# Computed volume per atom and effective electron mass of some crystals of space group I4_1/amd

The table collects calculated volume per atom and effective electron mass for 7 crystals of space group I4_1/amd. The method was PBE, and the program VASP 6.6.1.

| crystal | volume per atom (Å³) | electron mass (mₑ) |
|---|---|---|
| YBiO4 | 15.988 | 0.23 |
| NaBiO2 | 15.306 | 0.27 |
| BaLi4N2 | 15.150 | 0.28 |
| MgZnCl4 | 21.137 | 0.30 |
| ZnHgF4 | 12.955 | 0.32 |
| YAlN2 | 12.038 | 0.35 |
| TaBiSe4 | 61.568 | 2.39 |

Knowing the effective electron mass of a crystal in this table tells us little about its volume per atom.